We computed formation energy, density and lattice parameter c with revPBE in SIESTA for 15 crystals of space group I4mm, and the table gives the results.

```
crystal	formation energy (eV/atom)	density (g/cm³)	c (Å)
HfWO5	-2.490	5.28	9.696
ZrWO5	-2.467	4.18	9.774
HfMoO5	-2.358	4.25	9.691
TiWO5	-2.312	4.11	9.307
SrTaZnO4	-2.263	6.43	13.169
NbMoO5	-2.069	3.39	9.368
VWO5	-2.009	4.37	9.001
VMoO5	-1.922	3.18	8.961
WSnO5	-1.505	4.61	9.456
YScAlN3	-1.450	4.60	13.567
SrZnOsO4	-1.331	7.13	12.855
YScGaN3	-1.167	5.35	14.267
YScInN3	-1.122	5.96	14.253
LaNiPtSi2	-0.816	8.33	9.986
LuNiPtSi2	-0.753	9.89	10.435
```

Of all entries, LuNiPtSi2 has the highest density, at 9.89 g/cm³, and VMoO5 the lowest, at 3.18 g/cm³. There is a clear tendency in the table for a higher density to come with a larger lattice parameter c. The tendency does not hold for LuNiPtSi2 and YScGaN3. The density is 9.89 g/cm³ for LuNiPtSi2 and 5.35 g/cm³ for YScGaN3, while the lattice parameter c is 10.435 Å and 14.267 Å respectively, so the lattice parameter c of LuNiPtSi2 is smaller.